**Table of lattice parameter a and minimum direct gap for crystals of space group P3m1 that contain oxygen**

For 9 crystals of space group P3m1 that contain oxygen, the lattice parameter a and minimum direct gap given below were calculated with rev-vdW-DF2 using VASP.

| crystal | a (Å) | minimum direct gap (eV) |
|---|---|---|
| SnSO | 3.4579 | 0.211 |
| ZrZnGe2O5 | 3.2309 | 0.332 |
| SrSnCO | 3.7674 | 0.547 |
| CdSn3O4 | 3.8246 | 0.787 |
| Mg2ZnSnO5 | 3.3163 | 0.989 |
| Zn2GeO3 | 3.2727 | 1.059 |
| PtSO | 3.3705 | 1.187 |
| AlBCO | 2.8411 | 1.772 |
| LaYO3 | 3.8001 | 4.364 |

Of the crystals listed, LaYO3 has the largest minimum direct gap (4.364 eV) and SnSO the smallest minimum direct gap (0.211 eV). No consistent connection between lattice parameter a and minimum direct gap appears in the table.